**Shear modulus, density and volume per atom of crystals of four elements**

Below, 16 crystals of four elements are listed together with their shear modulus, density and volume per atom. All values were computed in LAMMPS 22 Jul 2025 with Stillinger-Weber. Whether each of these crystals can actually be made is not established by such calculations. Some are known only on paper.

| crystal | structure | shear modulus (GPa) | density (g/cm³) | volume per atom (Å³) |
|---|---|---|---|---|
| Cd2Hg2Te3Se | Pm | 18 | 6.98 | 32.34 |
| ZnCd3SeS3 | Ima2 | 38 | 4.94 | 24.25 |
| Zn2Cd4Te3Se3 | Cm | 27 | 5.75 | 28.90 |
| Zn4CdTe2Se3 | R3m | 28 | 5.57 | 25.83 |
| ZnCd3TeS3 | R3m | 34 | 5.07 | 25.64 |
| Zn2HgSeS2 | Cm | 29 | 5.81 | 22.61 |
| ZnCdHg2Te4 | Cm | 17 | 6.99 | 32.34 |
| Zn5CdSeS5 | P3m1 | 32 | 4.45 | 21.11 |
| Zn2CdHgS4 | Pm | 33 | 5.34 | 22.24 |
| Zn6Te4SeS | C2 | 29 | 5.40 | 25.96 |
| CdHg4Te4Se | P1 | 16 | 7.68 | 32.53 |
| ZnCd3SeS3 | Cm | 38 | 4.95 | 24.23 |
| Zn5CdTe2S4 | Cm | 33 | 4.85 | 23.46 |
| Zn5Te2SeS2 | Imm2 | 29 | 5.04 | 23.89 |
| Zn2Cd4Se3S3 | Pm | 36 | 5.16 | 24.49 |
| CdHgTeSe | R3m | 20 | 7.03 | 30.68 |

Density and shear modulus are negatively correlated in this set: crystals whose density is higher mostly have a lower shear modulus. One exception concerns Zn2Cd4Se3S3 and Zn5CdSeS5. The density is higher for Zn2Cd4Se3S3 (5.16 g/cm³) than for Zn5CdSeS5 (4.45 g/cm³), whereas the shear modulus is higher for Zn2Cd4Se3S3 (36 GPa) than for Zn5CdSeS5 (32 GPa). The tendency is also not followed by Zn2CdHgS4 relative to Zn5Te2SeS2. The density is higher for Zn2CdHgS4 (5.34 g/cm³) than for Zn5Te2SeS2 (5.04 g/cm³), whereas the shear modulus is higher for Zn2CdHgS4 (33 GPa) than for Zn5Te2SeS2 (29 GPa). Averaged over the 13 crystals that contain zinc, the shear modulus is 31 GPa. For the remaining crystals the mean is 18 GPa. For ZnCd3SeS3 (Cm) and Zn5Te2SeS2, the density is almost the same (4.95 g/cm³ versus 5.04 g/cm³), whereas the shear modulus differs clearly (38 GPa versus 29 GPa).